## Minimum direct gaps for a set of crystals that contain oxygen

VASP 6.6.1 calculations at the r2SCAN+rVV10 level gave the minimum direct gaps of 12 crystals that contain oxygen shown in the table. Before the calculations, the structures were relaxed using PBEsol. Values of the mean atomic mass follow from the composition and were not obtained from the calculations.

```
crystal             minimum direct gap (eV)  mean atomic mass (u)
TaAlPb2O6 (P4/mmm)                      1.8                    72
Ba2LaNbO6 (C2/m)                        3.7                    60
RbLiTa2O6 (Pmm2)                        2.8                    55
BaSc2HfO6 (R32)                         3.4                    50
SrTi2PbO6 (I-42m)                       2.4                    49
LuVO4 (I4_1/amd)                        3.3                    48
LuYAl2O6 (P3m1)                         3.8                    41
MgGa4CdO8 (F-43m)                       2.9                    39
Zr4TiO10 (I4/mmm)                       1.9                    38
LiNbO3 (R3c)                            3.9                    30
TiO2 (fluorite)                         2.2                    27
TiO2 (I4_1/amd)                         2.8                    27
```

The largest minimum direct gap in the table is that of LiNbO3, 3.9 eV, and the smallest is that of TaAlPb2O6, 1.8 eV. No clear relation between the minimum direct gap and the mean atomic mass can be seen in this table. The 4 crystals that contain titanium have a mean minimum direct gap of 2.3 eV. For the others, the mean is 3.2 eV.